Below are 8 crystals that contain tungsten. The formation energy, volume per atom and density shown for them are PBE results from VASP.

| crystal | formation energy (eV/atom) | volume per atom (Å³) | density (g/cm³) |
|---|---|---|---|
| Mn2WSn (Heusler) | 0.15 | 14.135 | 12.11 |
| TiNbW2Si4 (Pmm2) | -0.24 | 15.267 | 8.44 |
| WSi2PbO8 (Pmmm) | -1.64 | 10.927 | 7.28 |
| Na2CuW2O8 (P-1) | -1.87 | 12.782 | 6.05 |
| Ti4WMo3C4N4 (P3m1) | -0.68 | 10.263 | 7.76 |
| ZrWB4 (P-6m2) | -0.49 | 10.129 | 8.70 |
| HfTaWC3 (C2/c) | -0.52 | 11.314 | 14.17 |
| TaW3Si8 (Immm) | -0.35 | 13.926 | 9.51 |

The formation energy and the density tend to move together. A higher formation energy usually comes with a higher density. There can be exceptions. TiNbW2Si4 and HfTaWC3 break the pattern. The formation energy of TiNbW2Si4 is higher: -0.24 eV/atom against -0.52 eV/atom. But its density is lower: 8.44 g/cm³ against 14.17 g/cm³.

Calculations like these do not tell us whether all of these crystals can be made. Some of them exist only on paper.